**The electron affinity, ionisation energy and minimum direct gap of sheets that contain gallium, as calculated**

All values in the table come from r2SCAN calculations in VASP, and they cover the electron affinity, ionisation energy and minimum direct gap of 6 sheets that contain gallium. The crystal structures were relaxed with PBE+D3(BJ) before these calculations.

\begin{tabular}{lrrrr}
\hline
crystal & form & electron affinity (eV) & ionisation energy (eV) & minimum direct gap (eV) \\
\hline
Ga4TeSe3 & 2 layers & 4.11 & 5.676 & 1.630 \\
GaSe & parallel, Se over a hollow & 3.78 & 5.718 & 1.971 \\
Ga4Te2SeS & single layer & 3.99 & 5.771 & 1.779 \\
Ga2SeS & 2 layers & 3.67 & 5.850 & 2.279 \\
GaS & 3 layers & 3.90 & 6.077 & 2.423 \\
LiGaCl4 & 3 layers & 4.35 & 8.151 & 3.855 \\
\hline
\end{tabular}

The highest ionisation energy belongs to LiGaCl4 (8.151 eV), while Ga4TeSe3 has the lowest (5.676 eV). Broadly speaking, a crystal with a larger minimum direct gap also has a higher ionisation energy, but the pattern is not strict. Against this, GaSe has a larger minimum direct gap than Ga4Te2SeS (1.971 eV against 1.779 eV), while its ionisation energy is lower: 5.718 eV against 5.771 eV.